For each of 6 arsenic-doped crystals, the table shows the maximum gap near the Fermi level and maximum atomic spin moment. These are calculated values (PBEsol, SIESTA 5.4.2). The structures come from an earlier relaxation with r2SCAN.

```
crystal	crystal structure	defect	max. gap near the Fermi level (eV)	max. spin moment of an atom (μB)
MnCN2	R-3m	As-doped, cell of 32 atoms	0.61	4.47
Zn3Al2S6	R3	As-doped, cell of 33 atoms	1.41	0.65
ZnS	P6_3mc	As-doped, cell of 32 atoms	1.22	0.57
HgS	P3_221	As-doped, cell of 24 atoms	0.77	0.55
GaSe	–	As-doped, sheet, cell of 36 atoms	1.40	0.42
Al2Se3	R3	As-doped, cell of 40 atoms	1.18	0.11
```

The maximum atomic spin moment does not follow the maximum gap near the Fermi level in any clear way.